## Density and volume per atom in crystals of two elements

I calculated the density and volume per atom of 11 crystals of two elements with PBEsol+D3(BJ)+ATM in GPAW, and the table below lists the results. The mean atomic mass is determined by the formula and is not a computed result.

\begin{tabular}{lrrr}
\hline
crystal & mean atomic mass (u) & density (g/cm³) & volume per atom (Å³) \\
\hline
CrN (zinc blende) & 33.00 & 5.4 & 10.2 \\
TiAl (CsCl type) & 37.42 & 4.1 & 15.2 \\
AlCu3 (Fm-3m) & 54.41 & 7.7 & 11.7 \\
KBr (rock salt) & 59.50 & 3.0 & 33.2 \\
ZnSe (zinc blende) & 72.18 & 5.5 & 21.8 \\
Al2Pt (antifluorite) & 83.01 & 8.2 & 16.8 \\
CuPd (Cmmm) & 84.98 & 10.9 & 13.0 \\
Co3W (Cu3Au type) & 90.16 & 13.6 & 11.0 \\
TiAu (WC type) & 122.42 & 12.6 & 16.1 \\
Ag3Au (Cu3Au type) & 130.15 & 13.3 & 16.3 \\
PtMo (WC type) & 145.52 & 16.5 & 14.7 \\
\hline
\end{tabular}

On the whole, the mean atomic mass is higher where the density is higher. Compare CrN with KBr: the first has the higher density (5.4 g/cm³ against 3.0 g/cm³) and still the lower mean atomic mass (33.00 u against 59.50 u). Although the atoms of KBr are heavier than those of CrN, KBr is the less dense crystal. Its volume per atom, 33.2 Å³, is large enough compared with 10.2 Å³ to outweigh the extra mass. The highest density here belongs to PtMo, at 16.5 g/cm³. At the other end is KBr, with 3.0 g/cm³.